The values in this table are work function, density of states near the Fermi level and maximum atomic spin moment for 20 films with (100) faces, calculated in VASP at the PBE level. All structures used here come from an earlier relaxation with PBEsol.

| crystal | crystal structure | film | work function (eV) | DOS within 0.2 eV of the Fermi level (states/eV per atom) | max. spin moment of an atom (μB) |
|---|---|---|---|---|---|
| VO2(100) | P4_2/mnm | 11.3 Å | 5.7 | 0.443 | 1.3 |
| Cr2SeO3(100) | – | 9 Å, Se at the surface | 5.3 | 0.412 | 2.4 |
| MnGa2Ni4Re(100) | – | 8 Å, Re at the surface | 4.9 | 1.002 | 3.2 |
| Mn3BP2(100) | – | 8 Å, B at the surface | 4.9 | 0.687 | 2.1 |
| Co3Ag(100) | Pmmn | 8.2 Å | 4.8 | 1.070 | 1.8 |
| MnP(100) | – | 8 Å, P at the surface | 4.8 | 0.798 | 2.2 |
| Co2NiCu(100) | I4/mmm | 6.9 Å | 4.7 | 1.302 | 1.8 |
| MnAs(100) | Pnma | 5.4 Å | 4.6 | 0.667 | 3.1 |
| MnFeGe2(100) | P2_1 | 4.6 Å | 4.6 | 0.718 | 2.7 |
| Ni2Cu(100) | I4/mmm | 6.2 Å | 4.6 | 1.378 | 0.6 |
| CoNiAg4Sn2(100) | – | 9 Å, Co at the surface | 4.5 | 0.738 | 1.3 |
| Fe2Co4Ni(100) | – | 10 Å, Co at the surface | 4.5 | 1.075 | 2.6 |
| MnAlGe(100) | P4/nmm | 3.8 Å | 4.5 | 0.785 | 2.9 |
| MnGaNi2(100) | I4/mmm | 5.6 Å | 4.4 | 0.671 | 3.8 |
| TlFeNiS2(100) | I-4m2 | 5.5 Å | 4.3 | 0.514 | 0.5 |
| Mn2Sb(100) | P4/nmm | 7.7 Å | 4.2 | 0.851 | 3.3 |
| MnFe3Co(100) | – | 11 Å, Mn at the surface | 4.1 | 0.979 | 3.3 |
| Fe4Ni(100) | C2/m | 5.7 Å | 4.1 | 1.057 | 2.8 |
| ZrCoH3(100) | Cmcm | 5.3 Å | 3.6 | 0.401 | 0.9 |
| LiMnAs(100) | P4/nmm | 9.6 Å | 3.3 | 0.472 | 2.9 |

The maximum atomic spin moment does not say much about the work function here. The two do not follow any clear pattern. Splitting the table helps here: the 10 crystals that contain manganese average 3.0 μB in maximum atomic spin moment, the others 1.6 μB. Looking at the maximum atomic spin moment, the range runs from 0.5 μB for TlFeNiS2(100) up to 3.8 μB for MnGaNi2(100).